The table lists the formation energy, effective hole mass and band gap of 9 crystals that contain nitrogen, which we calculate with PBEsol in Quantum ESPRESSO.

| crystal | formation energy (eV/atom) | hole mass (mₑ) | band gap (eV) |
|---|---|---|---|
| AlGaB2N4 (P1) | −0.911 | 2.02 | 3.1 |
| Y3Si6N11 (P4bm) | −1.480 | 1.55 | 3.0 |
| Hf5SiN8 (I-4) | −1.508 | 1.43 | 1.8 |
| ScAl2B2N5 (R3m) | −1.020 | 0.79 | 2.3 |
| MgBe2N2 (P-3m1) | −1.164 | 0.75 | 4.0 |
| Al4GaIn2BN8 (Cm) | −0.785 | 0.72 | 1.9 |
| Al2GaN3 (P3m1) | −1.181 | 0.72 | 2.9 |
| Y2ScAl2GaN6 (C2) | −1.263 | 0.42 | 1.0 |
| RbTaN2 (R-3m) | −0.858 | 0.34 | 0.9 |

Of all entries, AlGaB2N4 shows the largest effective hole mass (2.02 mₑ) and RbTaN2 the smallest effective hole mass (0.34 mₑ). The effective hole mass tends to rise with the band gap: where the band gap is larger, the effective hole mass is mostly larger too. The tendency does not hold for Al2GaN3 and Hf5SiN8. Although Al2GaN3 has the larger band gap of the two, 2.9 eV against 1.8 eV, its effective hole mass of 0.72 mₑ is smaller than the 1.43 mₑ of Hf5SiN8.